### Computed minimum direct gaps of crystals that contain silicon

The following table gives the minimum direct gaps of 9 crystals that contain silicon. The values are results of WC calculations carried out in FLEUR MaX-R8.1. The crystal structures had been relaxed beforehand with LDA. Only the mean atomic mass is not a computed value. It is given by the formula of each crystal.

| crystal | structure | mean atomic mass (u) | minimum direct gap (eV) |
|---|---|---|---|
| SiGe3 | P3m1 | 61.5 | 0.3 |
| SiGe | wurtzite | 50.4 | 0.4 |
| SiGe | P3m1 | 50.4 | 0.7 |
| ZnSiN2 | R3m | 30.4 | 0.9 |
| SiGe | zinc blende | 50.4 | 1.8 |
| SiCO4 | Cmmm | 17.3 | 2.2 |
| Si3SnO8 | Cmmm | 27.6 | 3.7 |
| SiO2 | Fd-3m | 20.0 | 5.6 |
| MgSiO3 | R-3 | 20.1 | 6.5 |

No crystal in the table exceeds MgSiO3 in minimum direct gap (6.5 eV), and none falls below SiGe3 (0.3 eV). Sorting the table by minimum direct gap shows the mean atomic mass decreasing for the most part. The tendency fails for MgSiO3 relative to SiCO4: the minimum direct gap is larger for MgSiO3 (6.5 eV, as against 2.2 eV), whereas the mean atomic mass is higher (20.1 u, as against 17.3 u). Averaged over the 4 crystals that contain oxygen, the minimum direct gap is 4.5 eV, against 0.8 eV for the others.